## Shear modulus, longitudinal speed of sound, Debye temperature and formation energy for a set of crystals that contain indium

The table lists the shear modulus, longitudinal speed of sound, Debye temperature and formation energy of 9 crystals that contain indium, calculated with PBEsol in VASP.

| crystal | structure | shear modulus (GPa) | longitudinal speed of sound (km/s) | elastic Debye temperature (K) | formation energy (eV/atom) |
|---|---|---|---|---|---|
| InAgTeSe | I2_12_12_1 | 14.09 | 3.36 | 166.33 | −0.28 |
| InCd2AgSe4 | I-42m | 14.82 | 3.57 | 178.69 | −0.46 |
| GaInCdS4 | P222 | 19.71 | 4.01 | 249.03 | −0.64 |
| GaInSbAs | Pmm2 | 27.62 | 4.01 | 241.96 | −0.13 |
| LiIn2Ir | Heusler | 43.65 | 4.08 | 264.63 | −0.34 |
| AlIn4As5 | I-4m2 | 28.17 | 4.26 | 255.55 | −0.23 |
| In3AsP2 | I-4m2 | 30.35 | 4.51 | 273.46 | −0.19 |
| AlIn3As3P | Amm2 | 30.77 | 4.55 | 278.02 | −0.25 |
| Ti3InN2 | P6_3/mmc | 120.04 | 7.30 | 617.39 | −1.47 |

The highest formation energy in the table belongs to GaInSbAs, at −0.13 eV/atom, and the lowest formation energy to Ti3InN2, at −1.47 eV/atom. The formation energy does not follow the Debye temperature in any clear way here. Separating the 4 crystals that contain arsenic from the rest gives mean formation energy values of −0.20 eV/atom and −0.64 eV/atom, respectively.